### The electron affinity and minimum direct gap of films with (010) faces

Listed below are 14 films with (010) faces with their electron affinity and minimum direct gap, each worked out in CP2K with LDA. For the geometry, we relied on structures that had already been relaxed with PBE.

| crystal | crystal structure | film | electron affinity (eV) | minimum direct gap (eV) |
|---|---|---|---|---|
| MgZnO2(010) | Cm | 6.6 Å | 4.1 | 1.970 |
| MgGeN2(010) | Pna2_1 | 16.6 Å | 3.7 | 2.139 |
| LaBO3(010) | P2_1/m | 7.7 Å | 2.8 | 3.623 |
| Ga3As2P(010) | Imm2 | 12.0 Å | 4.1 | 0.999 |
| BiSbTe2S(010) | C2/m | 4.2 Å | 4.0 | 1.335 |
| Si3Ge3Sn2C2(010) | Cm | 3.8 Å | 4.1 | 1.108 |
| Bi4AsTe4I(010) | C2/m | 8.7 Å | 4.8 | 0.412 |
| Al3Ga3Bi2SbAs3(010) | Cm | 12.8 Å | 4.1 | 0.729 |
| In2Te2S(010) | Cm | 8.5 Å | 4.4 | 1.155 |
| Si2GeC(010) | Cm | 6.9 Å | 4.7 | 0.439 |
| SiGe(010) | Cm | 4.0 Å, H-capped | 2.9 | 2.049 |
| P2Te3(010) | Pnma | 3.8 Å | 4.0 | 1.236 |
| Na2Bi2TeS3(010) | Cm | 6.3 Å | 4.4 | 0.383 |
| GeSnN2(010) | Ima2 | 7.8 Å | 3.8 | 1.960 |

On the whole, crystals with a larger minimum direct gap have a smaller electron affinity, though not every pair follows this. Not every crystal fits, though. MgZnO2(010) has a larger minimum direct gap than P2Te3(010) (1.970 eV against 1.236 eV), yet a larger electron affinity (4.1 eV against 4.0 eV).